Listed below are the lattice parameter a, net spin moment per atom and density of 9 crystals of space group P6/mmm that contain gallium, as calculated in VASP 6.6.1 with PBEsol. It should be kept in mind that the mean atomic mass follows from the formula and is therefore not an outcome of the calculations.

```json
[
  {"crystal": "GaFe2", "mean atomic mass (u)": 60.5, "a (Å)": 4.0442, "net moment per atom (μB)": 0.00, "density (g/cm³)": 8.5},
  {"crystal": "TbYGa4", "mean atomic mass (u)": 87.8, "a (Å)": 4.1768, "net moment per atom (μB)": 0.99, "density (g/cm³)": 7.2},
  {"crystal": "CeGa2", "mean atomic mass (u)": 93.2, "a (Å)": 4.2215, "net moment per atom (μB)": 0.17, "density (g/cm³)": 7.3},
  {"crystal": "TiGa2", "mean atomic mass (u)": 62.4, "a (Å)": 4.2654, "net moment per atom (μB)": 0.13, "density (g/cm³)": 6.8},
  {"crystal": "ErGa2", "mean atomic mass (u)": 102.2, "a (Å)": 4.3621, "net moment per atom (μB)": 0.83, "density (g/cm³)": 8.7},
  {"crystal": "EuGa2", "mean atomic mass (u)": 97.1, "a (Å)": 4.3680, "net moment per atom (μB)": 2.35, "density (g/cm³)": 7.5},
  {"crystal": "GaCo", "mean atomic mass (u)": 64.3, "a (Å)": 4.9012, "net moment per atom (μB)": 0.33, "density (g/cm³)": 7.8},
  {"crystal": "MgGa6Co6", "mean atomic mass (u)": 61.2, "a (Å)": 4.9231, "net moment per atom (μB)": 0.24, "density (g/cm³)": 7.9},
  {"crystal": "HfMn6Ga6", "mean atomic mass (u)": 71.3, "a (Å)": 4.9417, "net moment per atom (μB)": 0.59, "density (g/cm³)": 8.8}
]
```

As a general tendency, rather than a rule, the crystals with a larger net spin moment per atom are also those with a higher mean atomic mass. GaCo departs from this tendency: its net spin moment per atom is larger than that of CeGa2 (0.33 μB against 0.17 μB), yet its mean atomic mass is lower (64.3 u against 93.2 u). Of the crystals in the table, EuGa2 has the largest net spin moment per atom (2.35 μB) and GaFe2 the smallest (0.00 μB).